## Gap between filled and empty levels and maximum atomic spin moment for a set of point defects in crystals that contain oxygen

The values below are calculated, not measured. They give the gap between filled and empty levels and maximum atomic spin moment of 10 point defects in crystals that contain oxygen, from PBEsol runs in CP2K. Before these calculations, all structures had been relaxed with PBE.

| crystal | crystal structure | defect | gap between filled and empty levels (eV) | max. spin moment of an atom (μB) |
|---|---|---|---|---|
| SiGeN2O | P2_1 | In-doped, cell of 30 atoms | 0.0 | 0.3 |
| ZnO | P4_2/mnm | Zn vacancy, cell of 31 atoms | 0.0 | 0.3 |
| WMoO6 | P4mm | Mo vacancy, cell of 31 atoms | 0.0 | 0.0 |
| Zr3HfO8 | I-42m | Cu interstitial, cell of 25 atoms | 0.1 | 0.3 |
| ZrHfO4 | C2/m | 16.7% Sb | 0.3 | 0.5 |
| SnSiO4 | C222_1 | H interstitial, cell of 25 atoms | 0.4 | 0.8 |
| La2AlFeO6 | R-3 | Al vacancy, cell of 39 atoms | 0.5 | 4.1 |
| SiGeO4 | Cmmm | Fe-doped, cell of 24 atoms | 0.5 | 1.7 |
| TiO2 | Pnma | V-doped, cell of 24 atoms | 0.5 | 1.0 |
| TaNbAl2N4O2 | P1 | 6.25% C | 1.1 | 0.7 |

The table shows a trend. When the maximum atomic spin moment is larger, the gap between filled and empty levels is mostly larger too. TaNbAl2N4O2 with 6.25% C and the Al vacancy in La2AlFeO6 are a counterexample. With 4.1 μB against 0.7 μB, the Al vacancy in La2AlFeO6 has the larger maximum atomic spin moment. But its gap between filled and empty levels is smaller: 0.5 eV, against 1.1 eV for TaNbAl2N4O2 with 6.25% C.